**Crystals that contain arsenic: estimated Vickers hardness, Poisson's ratio and maximum zone-centre phonon frequency without LO shift**

The table lists estimated Vickers hardness, Poisson's ratio and maximum zone-centre phonon frequency without LO shift for 11 crystals that contain arsenic, calculated with PET-OMAD-S in UPET.

| crystal | structure | estimated Vickers hardness (GPa) | Poisson's ratio | max. phonon at Γ, no LO shift (cm⁻¹) |
|---|---|---|---|---|
| B6AsP5 | Cm | 19.25 | 0.177 | 788.81 |
| Ga3AsP2 | I-4m2 | 6.44 | 0.256 | 353.64 |
| Ga5As2P2N | R3m | 6.03 | 0.286 | 569.80 |
| Al3Ga2BAs6 | P3m1 | 5.83 | 0.277 | 597.12 |
| Ga7As5P2 | R3m | 5.81 | 0.260 | 356.24 |
| Al5As3P2 | Cm | 5.73 | 0.280 | 419.79 |
| Al2InAs3 | P3m1 | 4.62 | 0.288 | 357.32 |
| In4AsP3 | P-43m | 4.53 | 0.291 | 313.70 |
| Al3InSb2As2 | P-4m2 | 4.35 | 0.273 | 341.24 |
| In5As2P3 | Cm | 4.34 | 0.294 | 321.75 |
| In8AsP7 | Cm | 3.90 | 0.301 | 435.10 |

The estimated Vickers hardness is mostly lower where the Poisson's ratio is higher. Against this tendency, the Poisson's ratio of Ga5As2P2N exceeds that of Al3InSb2As2 (0.286 against 0.273), while its estimated Vickers hardness is higher: 6.03 GPa against 4.35 GPa. The 5 crystals that contain indium have a mean Poisson's ratio of 0.289. The others average 0.256. Poisson's ratio ranges from 0.177 for B6AsP5 to 0.301 for In8AsP7.

Not all of these crystals are necessarily makeable, which these calculations cannot show. Some exist only on paper.